Calculated density and volume per atom of crystals of space group P6/mmm

For 10 crystals of space group P6/mmm, the density and volume per atom were calculated with RPBE using VASP 6.6.1, and the results are given below.

\begin{tabular}{lrr}
\hline
crystal & density (g/cm³) & volume per atom (Å³) \\
\hline
C & 2.12 & 9.40 \\
Fe & 8.13 & 11.40 \\
Ni & 8.55 & 11.40 \\
Ru & 11.71 & 14.33 \\
Pd & 10.96 & 16.12 \\
Zn & 6.63 & 16.36 \\
ZrNi3 & 6.60 & 16.82 \\
Au & 17.32 & 18.89 \\
TlBi2 & 10.17 & 33.86 \\
Sr & 2.46 & 59.14 \\
\hline
\end{tabular}

No clear tendency links the density of these crystals to their volume per atom. Mean atomic mass divided by volume per atom gives the density. The units u and Å³ require a factor of 1.6605 to express it in g/cm³. Of all entries, Au has the highest density, 17.32 g/cm³, and C the lowest, 2.12 g/cm³.